**Calculated density and band gap for crystals that contain calcium**

For 19 crystals that contain calcium, density and band gap were calculated with PBEsol using GPAW. The results are given below.

| crystal | density (g/cm³) | band gap (eV) |
|---|---|---|
| Ca2SnO4 (Pbam) | 4.8 | 2.86 |
| Ca4IBr7 (Cm) | 3.6 | 3.90 |
| CaMg2 (I4/mmm) | 1.8 | 0.00 |
| CaTi2S4 (C2/m) | 3.2 | 0.00 |
| CaCu2Te2 (P-3m1) | 6.1 | 0.92 |
| CaAl2Ga2 (C2/m) | 3.8 | 0.00 |
| CaCoNiP2 (I-4m2) | 5.3 | 0.00 |
| CaNi2Ge2 (I4/mmm) | 6.2 | 0.00 |
| CaHfO3 (cubic perovskite) | 6.5 | 3.60 |
| Ca3PCl3 (Pm-3m) | 2.4 | 1.68 |
| Ca2FeMoSi2 (P-4m2) | 4.1 | 0.00 |
| BaCaGa2Bi2 (P2/m) | 6.7 | 0.00 |
| BaCaRu2O6 (I-42m) | 6.6 | 0.00 |
| Ca3HfAs2C (P-6m2) | 4.6 | 0.00 |
| CaMgFeH6 (F-43m) | 2.9 | 1.52 |
| K2Ca2SbAs (P4mm) | 2.8 | 1.49 |
| SrCaTi2O6 (Pmm2) | 4.5 | 1.99 |
| Ca4Mg7Zn (Amm2) | 2.1 | 0.00 |
| Ca2TaBiO6 (Amm2) | 4.5 | 3.16 |

The values of density and band gap in the table are not related in a clear way. The density is almost equal for CaHfO3 (6.5 g/cm³) and BaCaRu2O6 (6.6 g/cm³). The band gap, however, differs clearly: 3.60 eV against 0.00 eV.